**Table of effective electron mass, longitudinal speed of sound and effective hole mass for crystals that contain antimony**

The table below lists effective electron mass, longitudinal speed of sound and effective hole mass for 11 crystals that contain antimony. These are calculated values, obtained with r2SCAN using VASP.

| crystal | structure | electron mass (mₑ) | longitudinal speed of sound (km/s) | hole mass (mₑ) |
|---|---|---|---|---|
| AlIn4Sb5 | I-4m2 | 0.02 | 3.83 | 0.06 |
| GaAlSb2 | R3m | 0.05 | 4.51 | 0.11 |
| Cd2Si2SbAs3 | C2 | 0.07 | 4.55 | 0.13 |
| MgGeSbAs | I2_12_12_1 | 0.08 | 4.38 | 0.15 |
| Al2Ga2SbAs3 | Cmm2 | 0.10 | 5.19 | 0.17 |
| Mg2Ge2SbAs2P | C2 | 0.13 | 4.85 | 0.20 |
| Al3GaSb3As | R3m | 0.14 | 4.91 | 0.19 |
| AlGaSbAs | I2_12_12_1 | 0.14 | 4.94 | 0.22 |
| Al4SbAsP2 | P-42m | 0.24 | 6.41 | 0.28 |
| AlB2Sb3 | Imm2 | 0.30 | 5.51 | 0.18 |
| PbSb2O6 | P-31m | 0.41 | 5.01 | 0.68 |

- In most cases, a crystal whose longitudinal speed of sound is higher also has an effective electron mass that is larger.
- An example that does not fit is Al2Ga2SbAs3 against Al3GaSb3As: 5.19 km/s against 4.91 km/s in longitudinal speed of sound, but 0.10 mₑ against 0.14 mₑ in effective electron mass, so the effective electron mass of Al2Ga2SbAs3 is smaller.
- The longitudinal speed of sound is almost identical for AlGaSbAs (4.94 km/s) and PbSb2O6 (5.01 km/s), while the effective electron mass is quite different: 0.14 mₑ against 0.41 mₑ.